Crystals of space group Imm2: density and density of states near the Fermi level

Calculations with PBE in SIESTA 5.4.2 gave the density and density of states near the Fermi level of 15 crystals of space group Imm2. The table shows the results. The volumes given by PBE are usually a little too large, and the densities a little too low.

| crystal | density (g/cm³) | DOS within 0.2 eV of the Fermi level (states/eV per atom) |
|---|---|---|
| Si5C | 2.516 | 0.060 |
| Ti2VCN2 | 5.426 | 0.476 |
| Si4Ge3Pb3 | 5.645 | 0.212 |
| Ti3MoCN | 5.665 | 0.506 |
| TiNbVN3 | 6.546 | 0.539 |
| Hf2Ti3SiCN3 | 7.441 | 0.430 |
| SrCaTa2O6 | 7.453 | 0.273 |
| VWN2 | 11.409 | 0.522 |
| ZrHfNb2W2 | 11.778 | 0.970 |
| Al2CoPt2 | 11.857 | 0.671 |
| ZrHf3N4 | 11.889 | 0.249 |
| TiNiPt | 11.892 | 0.709 |
| ZrHfCr2W2 | 12.183 | 0.542 |
| VNiPt | 12.828 | 0.834 |
| NbNiPt | 13.032 | 0.729 |

In most cases, a higher density comes with a higher density of states near the Fermi level. ZrHf3N4 and TiNbVN3 go against this trend. ZrHf3N4 has the higher density of the two, 11.889 g/cm³ against 6.546 g/cm³. Yet its density of states near the Fermi level is lower: 0.249 states/eV per atom against 0.539 states/eV per atom.

The density of ZrHfNb2W2 (11.778 g/cm³) is close to that of ZrHf3N4 (11.889 g/cm³). The density of states near the Fermi level is not. It is 0.970 states/eV per atom for ZrHfNb2W2 and 0.249 states/eV per atom for ZrHf3N4. A mean density of 5.262 g/cm³ holds for the 4 crystals that contain carbon. The other crystals have a mean density of 10.592 g/cm³.